I computed the volume per atom and density for 11 crystals of space group P6_3/mmc with r2SCAN, using the unnamed plane-wave code, and collect the results in the following table. I obtained the mean atomic mass from the formula of each crystal, not from the calculations.

```
crystal   mean atomic mass (u)  volume per atom (Å³)  density (g/cm³)
Ti3AlN2                  33.10                 11.85            4.638
Zr2Al3C4                 34.60                 11.99            4.792
MnAgO2                   48.70                 12.39            6.525
Ru3Mo                    99.79                 13.97           11.858
LiYO2                    31.96                 15.03            3.532
BaZrO3                   55.31                 15.46            5.941
SrPdP                    75.00                 22.04            5.652
InSiPb                  116.70                 24.70            7.846
Pt2Bi3                  203.42                 24.98           13.525
MgSn3                    95.11                 25.43            6.211
SrCuSb                   90.98                 26.11            5.787
```

In most cases, the crystal with the larger volume per atom also has the higher mean atomic mass. I note an exception in SrPdP and Ru3Mo: SrPdP has the larger volume per atom (22.04 Å³, against 13.97 Å³ for Ru3Mo), while its mean atomic mass of 75.00 u is lower than the 99.79 u of Ru3Mo. Comparing SrCuSb with InSiPb gives another exception: although SrCuSb has the larger volume per atom, 26.11 Å³ against 24.70 Å³, its mean atomic mass (90.98 u) is lower than that of InSiPb (116.70 u). In this table SrCuSb has the largest volume per atom, 26.11 Å³, and Ti3AlN2 the smallest, 11.85 Å³. The volume per atom is nearly the same for Pt2Bi3 and MgSn3 (24.98 Å³ and 25.43 Å³), yet their mean atomic masses differ clearly: 203.42 u and 95.11 u.